For 10 crystals of two elements, the minimum direct gap, volume per atom and density shown below come from calculations with SOGGA, run in VASP 6.6.1.

```
crystal             minimum direct gap (eV)  volume per atom (Å³)  density (g/cm³)
BeO (P4_2/mnm)                        7.003                   7.1             2.91
GeO2 (rutile)                         1.647                   9.4             6.18
SiC (R3m)                             2.984                  10.3             3.23
BP (zinc blende)                      3.336                  11.5             3.03
SnO2 (rutile)                         0.926                  12.2             6.86
Cu2O (Pn-3m)                          0.537                  12.5             6.33
WO3 (P6/mmm)                          1.345                  15.0             6.41
PtS (P4_2/mmc)                        0.511                  18.1            10.43
ZnSe (zinc blende)                    1.285                  22.2             5.41
ZnTe (wurtzite)                       1.353                  27.6             5.81
```

Where the density is higher, the minimum direct gap is mostly smaller. The tendency has exceptions, among them GeO2 and ZnSe. Although the density of GeO2 is higher, at 6.18 g/cm³ against 5.41 g/cm³, its minimum direct gap is larger: 1.647 eV against 1.285 eV. Looking at density alone, PtS leads with 10.43 g/cm³, and BeO trails with 2.91 g/cm³.